I calculated the distance to the site's neighbours, maximum gap near the Fermi level and change in volume per atom of 8 sulfur-doped crystals with PBEsol in VASP. The results are in the table.

| crystal | crystal structure | defect | mean distance to neighbours (Å) | max. gap near the Fermi level (eV) | change in volume (%) |
|---|---|---|---|---|---|
| MgF2 | Pa-3 | S-doped, cell of 24 atoms | 2.3303 | 3.62 | 6.816 |
| Al2GaN3 | I4/mmm | S-doped, cell of 30 atoms | 2.2738 | 1.62 | 6.371 |
| CaWO4 | I4_1/a | S-doped, cell of 24 atoms | 2.2069 | 2.76 | 5.663 |
| SrF2 | Pnma | S-doped, cell of 24 atoms | 2.8457 | 4.56 | 5.133 |
| Sr2In2O5 | Ima2 | S-doped, cell of 36 atoms | 2.4505 | 1.05 | 2.447 |
| GaP | wurtzite | S-doped, cell of 36 atoms | 2.4340 | 1.14 | 0.251 |
| CdSe | zinc blende | S-doped, cell of 32 atoms | 2.5417 | 0.50 | -0.806 |
| Pb6Te5Se | P2/m | S-doped, cell of 24 atoms | 3.0780 | 0.41 | -1.496 |

The distance to the site's neighbours ranges from 2.2069 Å for S-doped CaWO4 to 3.0780 Å for S-doped Pb6Te5Se. Crystals with a larger change in volume per atom mostly have a smaller distance to the site's neighbours, though not without exceptions. Not every pair follows the tendency. S-doped MgF2 has a larger change in volume per atom than S-doped CaWO4 (6.816 % against 5.663 %), yet its distance to the site's neighbours of 2.3303 Å is larger than the 2.2069 Å of S-doped CaWO4. S-doped SrF2 is another exception. Its change in volume per atom is larger than that of S-doped GaP (5.133 % against 0.251 %), yet its distance to the site's neighbours is larger (2.8457 Å against 2.4340 Å).